## Minimum direct gaps of crystals that contain nitrogen

Calculations with RPBE, run in SIESTA, provide the minimum direct gaps of the 17 crystals that contain nitrogen in the table below. The crystal structures come from an earlier relaxation with PBE. Unlike the other columns, the mean atomic mass comes from the formula alone, not from the calculations.

```
crystal      structure  minimum direct gap (eV)  mean atomic mass (u)
GaInN2           I-42d                    0.507                  53.1
GaInN2          Pmn2_1                    0.475                  53.1
Zr3N4            Fd-3m                    0.796                  47.1
YAl2In2N5           Cm                    1.493                  44.3
Ge3N4            Fd-3m                    1.968                  39.1
Sc3In3B2N8        P3m1                    0.472                  38.3
Ge2N2O          Cmc2_1                    2.706                  37.9
ScGaN2            R-3m                    1.353                  35.7
YSc4Al2InN8         Cm                    2.477                  34.3
Sc7InN8           P2/m                    0.440                  33.8
YAl2GaN4          Cmmm                    2.044                  33.6
ScAl3Ga2N6        C2/m                    3.005                  29.1
Li16Ta2N8O         R-3                    3.562                  22.3
Si3N4            Fd-3m                    3.355                  20.0
Si2N2O          Cmc2_1                    5.230                  20.0
B8PN7               Cm                    0.960                  13.5
BN            wurtzite                    8.420                  12.4
```

When we move to crystals whose mean atomic mass is higher, the minimum direct gap mostly becomes smaller. The tendency does not hold for YAl2In2N5 and Sc7InN8. Although YAl2In2N5 has a higher mean atomic mass (44.3 u against 33.8 u), its minimum direct gap is larger than that of Sc7InN8 (1.493 eV against 0.440 eV).